Below are calculated maximum gap near the Fermi level and change in volume per atom for 10 point defects in crystals that contain silicon. Method: PBE, program: GPAW 26.7.0.

```
crystal   crystal structure                      defect  max. gap near the Fermi level (eV)  change in volume (%)
Si5GeN8                 I-4  In-doped, cell of 28 atoms                                 2.6                   4.5
SiC7                  P-43m   P-doped, cell of 32 atoms                                 2.1                   4.2
Si3Ge3N8                 Cc  In-doped, cell of 28 atoms                                 2.8                   3.0
SiO2                     C2  Ge-doped, cell of 24 atoms                                 4.9                   1.5
Si3N4                 I-43d                     6.25% C                                 2.4                   1.2
Si7Ge3                 Imm2                    7.14% Ga                                 0.3                   1.1
Si7GeC8                P3m1                    4.76% Ga                                 1.7                   1.0
Si5SnC6                P3m1                       5% Ga                                 0.8                   0.8
SiGeO4                   C2                     12.5% N                                 1.8                   0.0
SiC             zinc blende   N-doped, cell of 32 atoms                                 1.2                  -0.8
```

The maximum gap near the Fermi level runs from 0.3 eV for Si7Ge3 with 7.14% Ga up to 4.9 eV for Ge-doped SiO2. On the whole, change in volume per atom goes up with maximum gap near the Fermi level: where the maximum gap near the Fermi level is larger, the change in volume per atom tends to be larger too. This does not hold for SiGeO4 with 12.5% N and Si7Ge3 with 7.14% Ga, though: the maximum gap near the Fermi level of SiGeO4 with 12.5% N is larger (1.8 eV compared with 0.3 eV), yet its change in volume per atom is smaller than that of Si7Ge3 with 7.14% Ga (0.0 % compared with 1.1 %).